The table below lists the mean nearest-neighbour distance and basal-plane lattice thermal conductivity at 300 K of 8 crystals that contain indium, calculated at the PET-MAD-S 1.6 level with UPET 0.3.1.

```
crystal	structure	mean nearest-neighbour distance (Å)	basal-plane lattice thermal conductivity at 300 K (W/(m K))
Al2GaInP4	R3m	2.38	37.19
Al2GaInP4	P-4m2	2.40	33.46
InBN2	P-4m2	1.78	32.01
AlInAs2	P-4m2	2.51	27.78
GaIn2AsP2	I-4m2	2.49	24.80
Ga2InAs2P	P3m1	2.44	18.73
Al2GaIn2Sb5	R3m	2.71	15.90
Ga2InBi2As	I-4m2	2.67	5.40
```

The basal-plane lattice thermal conductivity at 300 K is highest for Al2GaInP4 (R3m) (37.19 W/(m K)) and lowest for Ga2InBi2As (5.40 W/(m K)). The basal-plane lattice thermal conductivity at 300 K tends to decrease as the mean nearest-neighbour distance increases, so that crystals whose mean nearest-neighbour distance is larger mostly show a lower basal-plane lattice thermal conductivity at 300 K. Not all pairs follow the trend. For AlInAs2, the mean nearest-neighbour distance is larger than for Ga2InAs2P (2.51 Å against 2.44 Å), while the basal-plane lattice thermal conductivity at 300 K of AlInAs2 (27.78 W/(m K)) is higher than that of Ga2InAs2P (18.73 W/(m K)). Averaged over the 4 crystals that contain arsenic, the basal-plane lattice thermal conductivity at 300 K is 19.18 W/(m K), compared with 29.64 W/(m K) for the others.

It should be kept in mind that calculations of this kind leave open whether every one of these crystals can be made, as some exist only on paper.